Point defects in crystals that contain tellurium and their substitution energy, distance to the site's neighbours and change in volume per atom

For 10 point defects in crystals that contain tellurium, the table gives substitution energy, distance to the site's neighbours and change in volume per atom. The values come from PBEsol calculations run in VASP.

```
crystal	crystal structure	defect	substitution energy (eV)	mean distance to neighbours (Å)	change in volume (%)
CdSn2Te2Se	P3m1	P-doped, cell of 24 atoms	1.2	2.7981	-1.712
Pt4TeSe4S3	P3m1	As-doped, cell of 36 atoms	0.3	2.5252	-0.787
ZnCd2HgTe4	P3m1	Sb-doped, cell of 32 atoms	0.9	2.6820	-0.421
ScCuTeS	Pmm2	Zr-doped, cell of 32 atoms	0.8	2.4280	0.049
CdTe	zinc blende	Hg-doped, cell of 32 atoms	0.5	2.8221	0.093
Ga2HgTe4	I-4	Ge-doped, cell of 35 atoms	1.1	2.6951	0.342
ZnCd5Te5Se	P3m1	Br-doped, cell of 36 atoms	0.3	2.8629	0.448
MgZnTe2	P-4m2	Cd-doped, cell of 32 atoms	0.0	2.8108	1.264
Zn4BeTe4Se	R3m	Ga-doped, cell of 30 atoms	1.2	2.6937	1.312
Mg2ZnCdTe4	P3m1	Sb-doped, cell of 32 atoms	2.3	3.0171	1.715
```

Of all entries, Sb-doped Mg2ZnCdTe4 has the highest substitution energy (2.3 eV) and Cd-doped MgZnTe2 the lowest (0.0 eV). Sorting the table by substitution energy leaves the change in volume per atom without any clear pattern. The defects are neutral, and their energies are for atoms exchanged with the pure elements.